Distance to the site's neighbours, substitution energy and change in volume per atom across point defects in crystals that contain iron

Below are 11 point defects in crystals that contain iron. For each one, the table shows the distance to the site's neighbours, substitution energy and change in volume per atom that come out of our PBE calculations in VASP.

```json
[
  {"crystal": "FeAsO3", "crystal structure": "R3m", "defect": "Ti-doped, cell of 30 atoms", "mean distance to neighbours (Å)": 1.854, "substitution energy (eV)": -5.025, "change in volume (%)": 5.874},
  {"crystal": "AlFe2BiO6", "crystal structure": "R3", "defect": "Sn-doped, cell of 40 atoms", "mean distance to neighbours (Å)": 2.095, "substitution energy (eV)": -0.282, "change in volume (%)": 2.431},
  {"crystal": "Fe2BiSbO6", "crystal structure": "R3", "defect": "Sn-doped, cell of 40 atoms", "mean distance to neighbours (Å)": 2.103, "substitution energy (eV)": -0.162, "change in volume (%)": 3.181},
  {"crystal": "LiFeP", "crystal structure": "P4/nmm", "defect": "S-doped, cell of 24 atoms", "mean distance to neighbours (Å)": 2.184, "substitution energy (eV)": -0.164, "change in volume (%)": -0.409},
  {"crystal": "FeCu2SnS4", "crystal structure": "Fmm2", "defect": "Ge-doped, cell of 32 atoms", "mean distance to neighbours (Å)": 2.336, "substitution energy (eV)": 0.096, "change in volume (%)": -1.644},
  {"crystal": "NaFeO2", "crystal structure": "C2/m", "defect": "Ca-doped, cell of 32 atoms", "mean distance to neighbours (Å)": 2.336, "substitution energy (eV)": -2.334, "change in volume (%)": 0.915},
  {"crystal": "FeCo", "crystal structure": "CsCl type", "defect": "Ni-doped, cell of 32 atoms", "mean distance to neighbours (Å)": 2.479, "substitution energy (eV)": 0.302, "change in volume (%)": 0.043},
  {"crystal": "Fe", "crystal structure": "I4/mmm", "defect": "Co-doped, cell of 32 atoms", "mean distance to neighbours (Å)": 2.479, "substitution energy (eV)": 0.171, "change in volume (%)": -0.136},
  {"crystal": "NbFeSb", "crystal structure": "half-Heusler", "defect": "W-doped, cell of 24 atoms", "mean distance to neighbours (Å)": 2.529, "substitution energy (eV)": 1.872, "change in volume (%)": -0.388},
  {"crystal": "FePt2MoSn2", "crystal structure": "R3m", "defect": "Au-doped, cell of 24 atoms", "mean distance to neighbours (Å)": 2.733, "substitution energy (eV)": 1.310, "change in volume (%)": 0.814},
  {"crystal": "LiZnFe2As2", "crystal structure": "P4mm", "defect": "In-doped, cell of 24 atoms", "mean distance to neighbours (Å)": 2.772, "substitution energy (eV)": 1.652, "change in volume (%)": 2.709}
]
```

The table shows a clear tendency. Crystals whose substitution energy is higher mostly have a distance to the site's neighbours that is larger too. Take Sn-doped Fe2BiSbO6 and Ca-doped NaFeO2. The substitution energy of Sn-doped Fe2BiSbO6 is higher, -0.162 eV against -2.334 eV, but its distance to the site's neighbours, 2.103 Å, is smaller than that of Ca-doped NaFeO2, 2.336 Å.